Crystals that contain arsenic, band gaps from calculation

For 16 crystals that contain arsenic, band gaps were computed at the r2SCAN+D3(BJ) level using GPAW 26.7.0 and are summarized in the table. The calculations used structures relaxed at the PBE level. Unlike the other columns, the mean atomic mass follows from the chemical formula rather than from calculation.

```
crystal	band gap (eV)	mean atomic mass (u)
Al3BAs4 (P-4m2)	1.15	49
GaSbAsN (Pmm2)	0.00	70
CdGeAsN (P3m1)	0.17	68
AlGaIn2Sb2As2 (Pm)	0.00	90
In2SbAs (R3m)	0.00	107
Ga5InAs6 (Cm)	0.35	76
Al2Ga4As3P3 (P3m1)	1.23	54
Al3As2N (P3m1)	0.00	41
GaIn2As3 (P3m1)	0.00	87
AlGaAsP (I2_12_12_1)	1.63	51
Li4AsH (I4_1/a)	1.30	17
AlGaInAs3 (P3m1)	0.45	73
InSbAsP (Pmm2)	0.00	86
Ga4SbAs2P (Amm2)	0.00	73
GaBSbAs (R3m)	0.92	69
Al3Ga3Sb3AsP2 (P31m)	0.61	66
```

Crystals that contain indium (6 in total) show a mean band gap of 0.13 eV, compared with 0.70 eV for the others. The data show a general trend of mean atomic mass falling with increasing band gap. For AlGaInAs3 and Al3As2N the trend does not hold: AlGaInAs3 has the larger band gap (0.45 eV, 0.00 eV for Al3As2N), and its mean atomic mass of 73 u is higher than the 41 u of Al3As2N. The tendency is also broken by Ga5InAs6 relative to GaSbAsN: band gap of 0.35 eV against 0.00 eV, but mean atomic mass of 76 u against 70 u, so the mean atomic mass of Ga5InAs6 is higher despite its larger band gap.